Calculations with PBE in GPAW gave the minimum optical phonon frequency, maximum atomic spin moment, density and maximum zone-centre phonon frequency without LO shift listed here for 6 crystals that contain manganese.

| crystal | structure | min. optical phonon at Γ (cm⁻¹) | max. spin moment of an atom (μB) | density (g/cm³) | max. phonon at Γ, no LO shift (cm⁻¹) |
|---|---|---|---|---|---|
| MnB2 | P6/mmm | 375 | 1.8 | 5.6 | 851 |
| MnHgSi | half-Heusler | 140 | 4.0 | 7.7 | 195 |
| MnAlNiPd | P4mm | 128 | 3.6 | 7.6 | 302 |
| Li2MnSn | Heusler | 113 | 3.9 | 4.7 | 367 |
| KMnI3 | P6_3/mmc | −28 | 4.2 | 4.0 | 160 |
| CsNaMnH6 | F-43m | −307 | 3.0 | 2.4 | 1676 |

Of all entries, MnHgSi has the highest density (7.7 g/cm³) and CsNaMnH6 the lowest (2.4 g/cm³). Where the minimum optical phonon frequency is higher, the density is mostly higher too. The tendency does not hold for MnB2 and MnHgSi. Although the minimum optical phonon frequency of MnB2, 375 cm⁻¹, is higher than that of MnHgSi, 140 cm⁻¹, its density of 5.6 g/cm³ is lower than the 7.7 g/cm³ of MnHgSi.

In this table, a negative phonon frequency stands for an imaginary one and indicates that the structure is unstable as given.